The following table summarises the refractive index, lattice parameter c and band gap of 13 crystals of space group R-3c that contain oxygen, each calculated with PBEsol as implemented in the unnamed code.

| crystal | long-wavelength refractive index | c (Å) | band gap (eV) |
|---|---|---|---|
| MgCO3 | 1.68 | 14.93 | 5.02 |
| ZnCO3 | 1.87 | 14.89 | 3.66 |
| Lu2O3 | 2.09 | 14.76 | 3.96 |
| TaHO3 | 2.58 | 14.26 | 2.44 |
| SrHfO3 | 2.12 | 14.04 | 4.07 |
| LaInO3 | 2.23 | 13.94 | 2.96 |
| TaAgO3 | 2.63 | 13.80 | 1.77 |
| Ga2O3 | 2.11 | 13.45 | 2.70 |
| LaGaO3 | 2.26 | 13.27 | 3.70 |
| TeO3 | 2.31 | 13.13 | 1.36 |
| LaAlO3 | 2.19 | 13.05 | 3.94 |
| YGaO3 | 2.16 | 12.84 | 4.10 |
| YAlO3 | 2.07 | 12.60 | 5.05 |

Looking down the table, one sees that the band gap mostly runs opposite to the refractive index: crystals with a higher refractive index usually have a smaller band gap. The trend does not hold for YGaO3 and ZnCO3. Although YGaO3 has the higher refractive index of the two (2.16 against 1.87), its band gap is larger than that of ZnCO3 (4.10 eV against 3.66 eV). Consider LaAlO3 3.94 eV, LaGaO3 3.70 eV, LaInO3 2.96 eV. Here one element is exchanged for the one below it in the same group, and each exchange lowers the band gap.